Calculated with PBE in VASP, the density and volume per atom of 16 crystals of three elements are collected in the table below. No calculation enters the mean atomic mass, which the formula alone fixes.

```
crystal           structure  density (g/cm³)  volume per atom (Å³)  mean atomic mass (u)
Hg2ICl               P4/mmm              6.4                  36.6                140.88
TiCdTe3    cubic perovskite              5.7                  31.4                108.62
HfSn2Se6                 P1              5.3                  30.8                 98.86
InCd4O               P6/mmm              7.2                  22.4                 96.74
SbSeBr3                Cmmm              3.5                  41.6                 88.09
SbTe2O3                R-3m              6.5                  18.0                 70.83
Sc2As3Se3            I4/mmm              5.2                  22.0                 68.95
Zn4SnN                F-43m              6.8                  16.1                 65.71
TaTlH4               P4/mmm              9.1                  11.8                 64.89
Ga2Sn2O3               P4mm              5.0                  20.0                 60.69
KScSe2                 Pmmn              3.8                  26.8                 60.50
TbSbO4                 Cmmm              7.4                  12.9                 57.45
Zr2TiB2                Amm2              5.7                  14.8                 50.39
InBS2              P6_3/mmc              4.7                  16.8                 47.44
ScAl3N3              P6/mmm              2.3                  17.5                 23.99
SiBN2                Pna2_1              2.8                  10.0                 16.73
```

Crystals with a larger volume per atom mostly have a higher mean atomic mass as well. Compare ScAl3N3 with TaTlH4: the volume per atom is 17.5 Å³ against 11.8 Å³, while the mean atomic mass is 23.99 u against 64.89 u, so ScAl3N3 has the lower mean atomic mass despite the larger volume per atom. At 41.6 Å³, the volume per atom of SbSeBr3 is the largest in the set, and at 10.0 Å³, that of SiBN2 is the smallest. Of the crystals listed, 4 contain selenium. Their mean volume per atom is 30.3 Å³, while that of the others is 19.0 Å³.